Substitution energy and density of states near the Fermi level in a set of bismuth-doped crystals

The table lists 14 bismuth-doped crystals with their substitution energy and density of states near the Fermi level, calculated with r2SCAN in the unnamed plane-wave code.

```json
[
  {"crystal": "MoN", "crystal structure": "WC type", "defect": "Bi-doped, cell of 36 atoms", "substitution energy (eV)": 5.0, "DOS within 0.4 eV of the Fermi level (states/eV per atom)": 0.53},
  {"crystal": "CoSn2", "crystal structure": "I4/mcm", "defect": "Bi-doped, cell of 24 atoms", "substitution energy (eV)": 0.8, "DOS within 0.4 eV of the Fermi level (states/eV per atom)": 0.51},
  {"crystal": "Ir5Sn7", "crystal structure": "I4mm", "defect": "Bi-doped, cell of 36 atoms", "substitution energy (eV)": 0.7, "DOS within 0.4 eV of the Fermi level (states/eV per atom)": 0.32},
  {"crystal": "TiTaCN", "crystal structure": "R3m", "defect": "Bi-doped, cell of 52 atoms", "substitution energy (eV)": 8.9, "DOS within 0.4 eV of the Fermi level (states/eV per atom)": 0.31},
  {"crystal": "TaW7N8", "crystal structure": "Pm", "defect": "Bi-doped, cell of 32 atoms", "substitution energy (eV)": -0.4, "DOS within 0.4 eV of the Fermi level (states/eV per atom)": 0.31},
  {"crystal": "CoSi2", "crystal structure": "fluorite", "defect": "Bi-doped, cell of 24 atoms", "substitution energy (eV)": 3.4, "DOS within 0.4 eV of the Fermi level (states/eV per atom)": 0.30},
  {"crystal": "CaCu2O3", "crystal structure": "Pmmn", "defect": "Bi-doped, cell of 48 atoms", "substitution energy (eV)": 4.6, "DOS within 0.4 eV of the Fermi level (states/eV per atom)": 0.30},
  {"crystal": "TaC", "crystal structure": "rock salt", "defect": "Bi-doped, cell of 54 atoms", "substitution energy (eV)": 7.5, "DOS within 0.4 eV of the Fermi level (states/eV per atom)": 0.26},
  {"crystal": "Cu2GeSe3", "crystal structure": "Imm2", "defect": "Bi-doped, cell of 30 atoms", "substitution energy (eV)": 1.8, "DOS within 0.4 eV of the Fermi level (states/eV per atom)": 0.24},
  {"crystal": "BaSrSi4", "crystal structure": "P-3m1", "defect": "Bi-doped, cell of 24 atoms", "substitution energy (eV)": 0.8, "DOS within 0.4 eV of the Fermi level (states/eV per atom)": 0.23},
  {"crystal": "WSiGe", "crystal structure": "Amm2", "defect": "Bi-doped, cell of 24 atoms", "substitution energy (eV)": 3.0, "DOS within 0.4 eV of the Fermi level (states/eV per atom)": 0.20},
  {"crystal": "Si2GeSn", "crystal structure": "P3m1", "defect": "Bi-doped, cell of 36 atoms", "substitution energy (eV)": 1.4, "DOS within 0.4 eV of the Fermi level (states/eV per atom)": 0.15},
  {"crystal": "Si3Ge2SnC2", "crystal structure": "P3m1", "defect": "Bi-doped, cell of 32 atoms", "substitution energy (eV)": 0.4, "DOS within 0.4 eV of the Fermi level (states/eV per atom)": 0.10},
  {"crystal": "CdSe", "crystal structure": "rock salt", "defect": "Bi-doped, cell of 32 atoms", "substitution energy (eV)": 2.6, "DOS within 0.4 eV of the Fermi level (states/eV per atom)": 0.09}
]
```

In this table, the substitution energy and the density of states near the Fermi level show no clear relation. Of all entries, Bi-doped MoN has the highest density of states near the Fermi level (0.53 states/eV per atom) and Bi-doped CdSe has the lowest (0.09 states/eV per atom). Defect energies are given for neutral defects, with atoms exchanged with the pure elements.